The table lists the density of states near the Fermi level and maximum zone-centre phonon frequency without LO shift of 7 crystals that contain nitrogen, calculated with revPBE in SIESTA 5.4.2.

```
crystal          DOS within 0.2 eV of the Fermi level (states/eV per atom)  max. phonon at Γ, no LO shift (cm⁻¹)
HfTiN2 (P4/mmm)                                                      0.433                                 529.1
ZrN (rock salt)                                                      0.341                                 472.2
Ta2WN3 (P-62m)                                                       0.505                                 642.3
AlBi3N4 (P-43m)                                                      0.366                                 505.9
Al2PN (P-4m2)                                                        0.071                                 502.8
RuMoN2 (P-3m1)                                                       0.899                                 513.3
Ca2N (R-3m)                                                          0.284                                 395.7
```

RuMoN2 has the highest density of states near the Fermi level in the table, 0.899 states/eV per atom. Al2PN has the lowest density of states near the Fermi level, 0.071 states/eV per atom. As a tendency, the maximum zone-centre phonon frequency without LO shift is higher where the density of states near the Fermi level is higher. ZrN and Al2PN go against it. Although the density of states near the Fermi level of ZrN (0.341 states/eV per atom) is higher than that of Al2PN (0.071 states/eV per atom), its maximum zone-centre phonon frequency without LO shift (472.2 cm⁻¹) is lower than the 502.8 cm⁻¹ of Al2PN.